# Crystals that contain antimony, calculated mean nearest-neighbour distance and density

The table lists mean nearest-neighbour distance and density for 10 crystals that contain antimony, calculated with PET-OMat-S in UPET.

```
crystal       structure  mean nearest-neighbour distance (Å)  density (g/cm³)
BaSb2              C2/m                                3.196             5.62
CuAg2Sb          Pmn2_1                                2.858             9.09
InGe2Sb3Se8        C222                                2.807             5.64
In4Sb3As           P3m1                                2.800             5.36
In5Sb3P2            R3m                                2.711             5.14
GaSbP2             Pmmn                                2.643             5.33
Al2In5Sb2As5        R3m                                2.623             4.98
Ga5Sb2As3           R3m                                2.538             5.16
Al2In4Sb3N3          Cm                                2.279             5.50
KSbF6          P4_2/mcm                                2.015             3.19
```

Where the density is higher, the mean nearest-neighbour distance is usually larger too. Al2In4Sb3N3 does not fit this trend. Its density is higher than that of In5Sb3P2 (5.50 g/cm³ against 5.14 g/cm³), yet its mean nearest-neighbour distance is smaller (2.279 Å against 2.711 Å).